### Films with (001) faces: surface energy, mean nearest-neighbour distance and work function

This table holds the surface energy, mean nearest-neighbour distance and work function of 10 films with (001) faces. The numbers come from LDA calculations run in Quantum ESPRESSO 7.5.

| crystal | crystal structure | film | surface energy (J/m²) | mean nearest-neighbour distance (Å) | work function (eV) |
|---|---|---|---|---|---|
| TiB(001) | Pnma | 9.0 Å | 3.561 | 2.00 | 3.906 |
| Ti2N(001) | I4_1/amd | 6.5 Å | 2.311 | 2.02 | 3.812 |
| Ta2VC3(001) | Immm | 13.7 Å | 4.046 | 2.11 | 4.355 |
| ZrHf2C3(001) | Immm | 4.9 Å | 4.181 | 2.24 | 3.956 |
| TiSi2(001) | Cmcm | 7.1 Å | 1.980 | 2.43 | 4.666 |
| RhSn(001) | P2_13 | 7.6 Å | 1.292 | 2.61 | 4.699 |
| ReW2(001) | Fmmm | 13.2 Å | 3.740 | 2.65 | 5.216 |
| TiAl2(001) | I4_1/amd | 6.0 Å | 1.841 | 2.69 | 4.474 |
| Pt(001) | fcc | 9.8 Å | 2.459 | 2.72 | 6.059 |
| Ag3Au(001) | C2/m | 9.8 Å | 1.327 | 2.78 | 5.015 |

The mean nearest-neighbour distance spans from 2.00 Å for TiB(001) to 2.78 Å for Ag3Au(001). As a rule, a larger work function comes with a larger mean nearest-neighbour distance. There may be exceptions. Compare RhSn(001) (work function 4.699 eV, mean nearest-neighbour distance 2.61 Å) with TiAl2(001) (work function 4.474 eV, mean nearest-neighbour distance 2.69 Å). RhSn(001) has the larger work function, yet the smaller mean nearest-neighbour distance.